## Maximum atomic spin moment and gap between filled and empty levels of point defects in crystals that contain tin

Below are 8 point defects in crystals that contain tin with their maximum atomic spin moment and gap between filled and empty levels, each calculated with HSEsol using VASP. Before these calculations, each structure was relaxed with PBE+D3(BJ).

```
crystal,crystal structure,defect,max. spin moment of an atom (μB),gap between filled and empty levels (eV)
ZrSn3S8,C2/m,"S vacancy (site 1 of 4), cell of 23 atoms",0.000,0.084
Sn2SeS3,P3m1,"As-doped, +1% biaxial strain in the (0001) plane, cell of 24 atoms",0.236,0.204
SnPb2I4Br2,P3m1,"Pb vacancy (next to 3 Br and 3 I), cell of 35 atoms",0.217,0.000
SnSbPS6,R3,"Ga-doped, cell of 36 atoms",0.058,0.058
SnS2,P6_3mc,"P-doped, cell of 24 atoms",0.279,0.422
PtSn3S8,C2/m,"Sb-doped, cell of 24 atoms",0.250,0.000
ZrSnO4,P-3m1,"P-doped, cell of 24 atoms",0.305,0.000
SnSeS,P3m1,"Sb-doped, −1.2% biaxial strain in the (0001) plane, cell of 27 atoms",0.215,0.107
```

There is no evident relation between gap between filled and empty levels and maximum atomic spin moment in these data.